Listed are 11 point defects in crystals that contain indium with their change in volume per atom and distance to the site's neighbours, all calculated with r2SCAN as implemented in VASP 6.6.1.

| crystal | crystal structure | defect | change in volume (%) | mean distance to neighbours (Å) |
|---|---|---|---|---|
| InN | wurtzite | As-doped, cell of 36 atoms | 3.50 | 2.4998 |
| GaInSb2 | Cm | 16.7% Te | 3.18 | 2.8529 |
| In4PN3 | Pmm2 | 25% Hg | 3.14 | 2.3346 |
| In2Ag | I4/mcm | 12.5% Cd | 1.25 | 3.0069 |
| InAgSe2 | I-42d | Sn-doped, cell of 32 atoms | 0.83 | 2.6969 |
| AlIn7N8 | P-42m | 7.14% Hg | 0.65 | 2.2957 |
| AlIn2N3 | P3m1 | Ga-doped, cell of 36 atoms | 0.44 | 2.0543 |
| GaInN2 | R3m | Cd-doped, cell of 28 atoms | 0.12 | 2.1985 |
| In4SbAsP2 | P-42m | Si-doped, cell of 32 atoms | -1.63 | 2.5507 |
| AlInSbN | R3m | Ge-doped, cell of 28 atoms | -2.25 | 2.4744 |
| In2SbAs | P-4m2 | 25% Zn | -6.33 | 2.5539 |

The distances to the site's neighbours span 2.0543 Å (Ga-doped AlIn2N3) to 3.0069 Å (In2Ag with 12.5% Cd). In this set, distances to the site's neighbours and changes in volume per atom vary without any clear connection.

Averaged over the 6 crystals that contain nitrogen, the distance to the site's neighbours is 2.3096 Å, compared with 2.7323 Å for the rest. As-doped InN and Ge-doped AlInSbN have nearly the same distance to the site's neighbours (2.4998 Å and 2.4744 Å) but clearly different changes in volume per atom (3.50 % and -2.25 %).